Calculated electron affinity, minimum direct gap and ionisation energy of films with (001) faces that contain germanium

Using r2SCAN in VASP, we calculated the electron affinity, minimum direct gap and ionisation energy of 8 films with (001) faces that contain germanium, and the results are collected in the table below. Before any of these values were calculated, the structures were relaxed using PBE.

```json
[
  {"crystal": "GeSnO4(001)", "crystal structure": "P2/c", "film": "5.1 Å", "electron affinity (eV)": 5.77, "minimum direct gap (eV)": 3.27, "ionisation energy (eV)": 9.0},
  {"crystal": "GeO2(001)", "crystal structure": "P4_12_12", "film": "9.1 Å", "electron affinity (eV)": 5.92, "minimum direct gap (eV)": 2.57, "ionisation energy (eV)": 8.5},
  {"crystal": "MgGeO3(001)", "crystal structure": "C2/m", "film": "11.9 Å", "electron affinity (eV)": 4.37, "minimum direct gap (eV)": 3.22, "ionisation energy (eV)": 7.5},
  {"crystal": "Ge5S2O8(001)", "crystal structure": "–", "film": "9 Å, S at the surface", "electron affinity (eV)": 5.35, "minimum direct gap (eV)": 1.90, "ionisation energy (eV)": 7.2},
  {"crystal": "Al4GeO8(001)", "crystal structure": "C2/m", "film": "22.8 Å", "electron affinity (eV)": 4.40, "minimum direct gap (eV)": 2.53, "ionisation energy (eV)": 6.9},
  {"crystal": "Ge5Se2O8(001)", "crystal structure": "–", "film": "9 Å, Se at the surface", "electron affinity (eV)": 5.07, "minimum direct gap (eV)": 1.59, "ionisation energy (eV)": 6.6},
  {"crystal": "Ge3SeO5(001)", "crystal structure": "–", "film": "11 Å, Se at the surface", "electron affinity (eV)": 5.01, "minimum direct gap (eV)": 1.65, "ionisation energy (eV)": 6.6},
  {"crystal": "Ge(001)", "crystal structure": "P4_32_12", "film": "10.7 Å, H-capped", "electron affinity (eV)": 3.85, "minimum direct gap (eV)": 1.45, "ionisation energy (eV)": 5.3}
]
```

For electron affinity, GeO2(001) sits at the upper end of the table with 5.92 eV and Ge(001) at the lower end with 3.85 eV. Where the ionisation energy is higher, the electron affinity is usually larger as well. The trend is not without exceptions. The ionisation energy of MgGeO3(001) is higher than that of Ge5Se2O8(001), 7.5 eV compared with 6.6 eV, but the electron affinity of MgGeO3(001) is smaller: 4.37 eV against 5.07 eV.